We calculated the density, formation energy and mean nearest-neighbour distance of 10 crystals of space group Pmn2_1 with SevenNet-l3i5+D3(BJ). The calculations were run in SevenNet 0.13.0. The results are in the table. Unlike the other columns, the mean atomic mass is not calculated. It is taken from the formula.

<table>
<tr><th>crystal</th><th>density (g/cm³)</th><th>formation energy (eV/atom)</th><th>mean atomic mass (u)</th><th>mean nearest-neighbour distance (Å)</th></tr>
<tr><td>Ag3PS4</td><td>4.8</td><td>-0.239</td><td>60</td><td>2.23</td></tr>
<tr><td>GaInAsP</td><td>5.0</td><td>-0.269</td><td>73</td><td>2.43</td></tr>
<tr><td>Cu3PS4</td><td>4.3</td><td>-0.354</td><td>44</td><td>2.14</td></tr>
<tr><td>Bi2PICl2</td><td>5.8</td><td>-0.624</td><td>108</td><td>2.76</td></tr>
<tr><td>MgZn3S4</td><td>3.6</td><td>-1.025</td><td>44</td><td>2.34</td></tr>
<tr><td>GaAlN2</td><td>4.7</td><td>-1.075</td><td>31</td><td>1.90</td></tr>
<tr><td>CuSbBr2F2</td><td>5.4</td><td>-1.221</td><td>64</td><td>2.24</td></tr>
<tr><td>CuSbCl2F2</td><td>4.4</td><td>-1.284</td><td>49</td><td>2.15</td></tr>
<tr><td>SiGeO4</td><td>5.2</td><td>-2.201</td><td>27</td><td>1.82</td></tr>
<tr><td>GdYSc2O6</td><td>5.8</td><td>-3.623</td><td>43</td><td>2.12</td></tr>
</table>

Crystals with a larger mean nearest-neighbour distance mostly have a higher mean atomic mass as well. This is a trend, not a strict rule. An exception is MgZn3S4. Its mean nearest-neighbour distance is larger than that of Ag3PS4, at 2.34 Å against 2.23 Å. Its mean atomic mass is lower, though, at 44 u against 60 u. In the table, the mean nearest-neighbour distance ranges from 1.82 Å for SiGeO4 to 2.76 Å for Bi2PICl2. So Bi2PICl2 has the largest mean nearest-neighbour distance and SiGeO4 the smallest mean nearest-neighbour distance.